Calculated Fermi velocity and density of states near the Fermi level of 10 crystals with the fcc structure are given below. Method: LDA (VWN). Program: FLEUR. The crystal structures were relaxed beforehand with PBE.

```
crystal  mean Fermi velocity (×10⁵ m/s)  DOS within 0.2 eV of the Fermi level (states/eV per atom)
Al                                15.23                                                        0.4
Ag                                13.87                                                        0.3
Sb                                13.23                                                        0.7
Cu                                10.84                                                        0.3
Ir                                 7.74                                                        0.9
Nb                                 5.10                                                        1.5
W                                  4.84                                                        1.3
Co                                 3.60                                                        1.2
Pd                                 2.80                                                        2.3
Ni                                 2.71                                                        1.8
```

As a tendency, Fermi velocity is lower in crystals whose density of states near the Fermi level is higher. Nb and Co depart from this. The density of states near the Fermi level of Nb is higher (1.5 states/eV per atom against 1.2 states/eV per atom), but its Fermi velocity is higher (5.10 ×10⁵ m/s against 3.60 ×10⁵ m/s).